## Computed values for crystals that contain oxygen: effective electron mass and band gap

Calculations with PW91 in FLEUR give the effective electron mass and band gap of the 7 crystals that contain oxygen listed in the table below. A word on the structures: they were relaxed with PBE before the calculations reported here. The mean atomic mass needs no calculation of this kind, since the formula determines it.

```
crystal             electron mass (mₑ)  band gap (eV)  mean atomic mass (u)
Li2TaNbO6 (P4/m)                   0.5          2.060                    38
LaYH2O2 (P4/nmm)                   0.8          2.447                    44
AlInCu2O4 (P-3m1)                  0.5          0.598                    42
CaZrTiPbO6 (F-43m)                 0.7          2.503                    48
MgO (rock salt)                    0.3          4.488                    20
LuNbO4 (Cmmm)                      0.9          2.301                    55
LaYO3 (P3m1)                       1.1          4.029                    55
```

If one sorts the table by band gap, the effective electron mass shows no clear pattern along the list. The band gap spans a range from 0.598 eV for AlInCu2O4 up to 4.488 eV for MgO.

Measured band gaps are usually larger than those obtained with PW91. A word of caution is in order: the calculations do not establish that each of these crystals can be made, and some of them exist only on paper.